For 8 crystals of space group P-6m2 that contain iodine we have calculated the formation energy and lattice parameter a with LDA, using VASP 6.6.1, and the results are collected in the following table.

```
crystal   formation energy (eV/atom)  a (Å)
WBiI                           0.490  3.336
Cu2PI                          0.174  3.993
WPI                            0.118  3.315
Zn2IBr3                       -0.765  4.382
CsBa2PI2                      -1.591  4.572
Na3ICl2                       -1.746  3.969
Rb3ICl2                       -1.954  4.509
Ca2IBr3                       -2.043  4.879
```

Of the crystals in the table, WBiI has the highest formation energy, 0.490 eV/atom, and Ca2IBr3 the lowest, -2.043 eV/atom. In most cases, a crystal with a higher formation energy has a smaller lattice parameter a, though this should be read as a tendency rather than a strict rule. The tendency does not hold for Zn2IBr3 and Na3ICl2. With a higher formation energy (-0.765 eV/atom against -1.746 eV/atom), Zn2IBr3 still has a larger lattice parameter a (4.382 Å against 3.969 Å).